## Crystals of three elements: calculated minimum direct gap, density and mean nearest-neighbour distance

Calculations with PBEsol in SIESTA supply the minimum direct gap, density and mean nearest-neighbour distance of 9 crystals of three elements, and the table collects the results. The column for mean atomic mass stands apart from the rest, because it is determined by the formula rather than obtained from the calculations.

```
crystal           mean atomic mass (u)  minimum direct gap (eV)  density (g/cm³)  mean nearest-neighbour distance (Å)
Cs2HfF6 (P-3m1)                  62.03                      7.5             5.48                                2.239
SiC2N4 (Pn-3m)                   15.45                      4.0             1.18                                1.295
LaAgO2 (R-3m)                    69.69                      3.0             6.07                                2.131
NaLaSe2 (R-3m)                   79.96                      2.6             4.77                                3.014
PbBrF (P4/nmm)                  102.03                      2.5             7.93                                2.748
Mg5CdSe6 (P3m1)                  58.98                      1.8             3.63                                2.595
Li2AgN (P4/mmm)                  33.94                      1.0             3.54                                1.989
GaInN2 (Pmn2_1)                  53.14                      0.4             6.54                                2.001
Ba2CdN2 (I4/mmm)                 83.02                      0.3             5.96                                2.265
```

- Of all the crystals in the table, NaLaSe2 has the largest mean nearest-neighbour distance, at 3.014 Å, whereas SiC2N4 has the smallest mean nearest-neighbour distance, at 1.295 Å.
- On the whole, the mean nearest-neighbour distance and the mean atomic mass rise together: where the mean nearest-neighbour distance is larger, the mean atomic mass is mostly higher too, with some exceptions.
- Compare Mg5CdSe6 with LaAgO2: Mg5CdSe6 has the larger mean nearest-neighbour distance, 2.595 Å against 2.131 Å, while its mean atomic mass of 58.98 u is lower than the 69.69 u of LaAgO2.